For 9 crystals of two elements, the table gives the minimum direct gaps. These are calculated values, obtained with TASK in VASP 6.6.1. The atomic positions and cell shapes come from an earlier relaxation with r2SCAN+D3(BJ). Note the difference in origin: the mean atomic mass follows from the formula, while the other values were calculated.

```
crystal           mean atomic mass (u)  minimum direct gap (eV)
SiO2 (CdI2 type)                    20                    9.335
RuO4 (C2/c)                         33                    2.972
SnO2 (CdI2 type)                    50                    3.739
As4S3 (R-3m)                        57                    0.332
Sb2S3 (Pnma)                        68                    2.100
HfS2 (Fd-3m)                        81                    1.457
HfS2 (Pa-3)                         81                    1.540
WS2 (R3m)                           83                    2.065
In2Se3 (R-3m)                       93                    1.188
```

On the whole, the minimum direct gap is smaller where the mean atomic mass is higher, although this is a tendency and not a strict rule. WS2 and As4S3 go against the tendency. Although the mean atomic mass of WS2 is higher (83 u versus 57 u), its minimum direct gap is larger than that of As4S3 (2.065 eV versus 0.332 eV).

The minimum direct gap is largest for SiO2, at 9.335 eV, and smallest for As4S3, at 0.332 eV. The 3 crystals that contain oxygen have a mean minimum direct gap of 5.349 eV, the others one of 1.447 eV.